Calculated mean nearest-neighbour distance, density and formation energy of crystals that contain cadmium

For 16 crystals that contain cadmium, we report the mean nearest-neighbour distance, density and formation energy as obtained from calculations with PBEsol, run in VASP. No calculation is needed for the mean atomic mass, which is obtained from the composition given by the formula.

\begin{tabular}{lrrrrr}
\hline
crystal & structure & mean nearest-neighbour distance (Å) & density (g/cm³) & mean atomic mass (u) & formation energy (eV/atom) \\
\hline
Zn6CdO7 & Imm2 & 1.987 & 5.910 & 44.0 & -1.41 \\
MgCd7O8 & Pm & 2.137 & 6.205 & 58.7 & -1.21 \\
Y4CdHg3 & Im-3m & 3.179 & 8.981 & 133.7 & -0.55 \\
ZnCd2O3 & P-3m1 & 2.255 & 7.869 & 56.4 & -1.15 \\
MgCdHgO3 & Cm & 2.066 & 7.118 & 64.2 & -1.30 \\
Zn2CdO3 & P6\_3mc & 1.996 & 6.104 & 48.5 & -1.29 \\
HgCdTe2 & P4/mmm & 2.994 & 8.703 & 142.1 & -0.16 \\
CdPbSe2 & P3m1 & 2.706 & 6.038 & 119.4 & -0.40 \\
HgCdTe2 & Cm & 2.814 & 6.850 & 142.1 & -0.26 \\
CaCd5O6 & P-62m & 2.234 & 6.252 & 58.2 & -1.38 \\
CdFe2Co4Si & R-3m & 2.358 & 8.729 & 61.0 & -0.11 \\
Zn2CdGeO4 & Pm & 1.961 & 6.135 & 47.5 & -1.25 \\
ZnCdMo2O8 & P2 & 1.870 & 5.902 & 41.5 & -1.83 \\
SrHfZnCd3Sb4 & Pm & 2.874 & 7.529 & 115.6 & -0.22 \\
ZnCd2Hg3Te3Se3 & Cm & 2.647 & 6.884 & 126.0 & -0.30 \\
Cd4Se3S & Pmmm & 2.763 & 6.867 & 89.8 & -0.48 \\
\hline
\end{tabular}

Across the table, crystals with a higher mean atomic mass tend to have a larger mean nearest-neighbour distance as well, although the trend is not strict. One departure from this trend is MgCdHgO3: its mean atomic mass of 64.2 u is higher than that of ZnCd2O3 (56.4 u), yet its mean nearest-neighbour distance, 2.066 Å, is smaller than the 2.255 Å of ZnCd2O3. Of all entries, Y4CdHg3 has the largest mean nearest-neighbour distance, at 3.179 Å, while ZnCdMo2O8 has the smallest mean nearest-neighbour distance, at 1.870 Å.